For 13 crystals that contain phosphorus, the table gives the volume per atom, formation energy and density of states near the Fermi level as calculated with PBEsol in VASP 6.6.1.

```
crystal    structure  volume per atom (Å³)  formation energy (eV/atom)  DOS within 0.2 eV of the Fermi level (states/eV per atom)
Al2Ga2PN3         Cm                  13.0                       -0.69                                                      0.034
Zn2InPO2      I4/mmm                  14.7                       -0.75                                                      0.131
BaAu2AsP        I4mm                  21.7                       -0.51                                                      0.246
Cu2PF          P-4m2                  13.4                       -0.44                                                      0.251
VCrP8             C2                  14.9                       -0.41                                                      0.301
AlGaSbP3        P3m1                  23.2                       -0.11                                                      0.311
In2B2SbP3       Cmm2                  19.2                        0.15                                                      0.332
NbPtSiP       P4/nmm                  15.0                       -0.48                                                      0.391
In3AsP2        P-3m1                  21.1                       -0.04                                                      0.471
Ni2P           P-62m                  10.8                       -0.57                                                      0.598
CsTi2P2       I4/mmm                  25.5                       -0.81                                                      0.613
YInPt2P       P4/nmm                  19.1                       -0.78                                                      0.653
Fe2GeP         P-6m2                  12.3                       -0.30                                                      0.917
```

Across these crystals, volume per atom and density of states near the Fermi level do not follow each other in any clear way.